### Calculated distance to the site's neighbours and change in volume per atom of point defects in crystals that contain tantalum

For 16 point defects in crystals that contain tantalum, the distance to the site's neighbours and change in volume per atom were computed with PET-OMat-S in UPET, and the results appear in the table.

| crystal | crystal structure | defect | mean distance to neighbours (Å) | change in volume (%) |
|---|---|---|---|---|
| Ta2C | CdI2 type | F-doped, cell of 27 atoms | 2.362 | 0.79 |
| CaTaAlO5 | C2/c | Hg-doped, cell of 32 atoms | 2.170 | 5.28 |
| TaNbC | P2/m | 25% Cl, +1% biaxial strain in the (001) plane | 2.386 | 4.02 |
| MgTiTa2O8 | P2 | Ru-doped, cell of 24 atoms | 1.972 | -1.03 |
| TaNb2Co8Ni | Pmm2 | 6.25% Mn | 2.590 | 0.70 |
| Ta3NiSi4 | Pm | 25% As | 2.665 | 5.39 |
| TiTaSi4 | F222 | Mo-doped, cell of 36 atoms | 2.851 | -0.40 |
| TaAlO4 | P2/c | Mo-doped, cell of 24 atoms | 2.006 | -0.26 |
| TaCo3 | Cu3Au type | Cu-doped, cell of 32 atoms | 2.594 | 0.49 |
| TaNbVN3 | P-6 | 11.1% S | 2.345 | 5.52 |
| TaSi5C6 | P3m1 | N-doped, cell of 48 atoms | 1.935 | -0.55 |
| Ta3Nb3Ga4 | Amm2 | 25% Sn | 2.818 | 4.63 |
| TaNbAsP | Pc | 12.5% O | 2.480 | -2.17 |
| TaCo2 | cubic Laves | 25% Mo | 2.792 | -1.33 |
| TaV2 | cubic Laves | W-doped, cell of 24 atoms | 2.975 | -0.66 |
| TaNi5 | F-43m | Fe-doped, cell of 24 atoms | 2.763 | 0.51 |

The change in volume per atom ranged from -2.17 % for TaNbAsP with 12.5% O to 5.52 % for TaNbVN3 with 11.1% S. No clear link between the distance to the site's neighbours and the change in volume per atom emerged from these values. F-doped Ta2C and TaNbVN3 with 11.1% S had nearly the same distance to the site's neighbours, 2.362 Å and 2.345 Å, but clearly different changes in volume per atom: 0.79 % and 5.52 %.